**Calculated elastic constant C13 and Young's modulus across crystals of space group I4mm that contain oxygen**

For 13 crystals of space group I4mm that contain oxygen, the elastic constant C13 and Young's modulus listed here were calculated with MACE-MPA-0, using MACE.

| crystal | C13 (GPa) | Young's modulus (GPa) |
|---|---|---|
| HfTi2N2O | 182 | 266.1 |
| Sr3HfRuO7 | 91 | 170.7 |
| BaSrOsO4 | 83 | 102.5 |
| Ba3HfSnO7 | 73 | 162.4 |
| SmCuBiO4 | 57 | 123.0 |
| La3PrCl4O4 | 51 | 79.4 |
| La3BiCl4O4 | 46 | 63.7 |
| NaLi2CuO2 | 44 | 73.8 |
| Li2TlCuO2 | 39 | 35.6 |
| Ca4BiSbO | 24 | 75.5 |
| Ca4BiAsO | 21 | 76.6 |
| BaCa3Sb2O | 21 | 61.3 |
| Ca4BiPO | 21 | 79.7 |

A higher elastic constant C13 is, for the most part, accompanied by a higher Young's modulus. Against this tendency, La3BiCl4O4 has a higher elastic constant C13 than Ca4BiPO (46 GPa against 21 GPa) but a lower Young's modulus (63.7 GPa against 79.7 GPa). Going down the group in the series Ca4BiPO 79.7 GPa, Ca4BiAsO 76.6 GPa, Ca4BiSbO 75.5 GPa, the Young's modulus decreases throughout.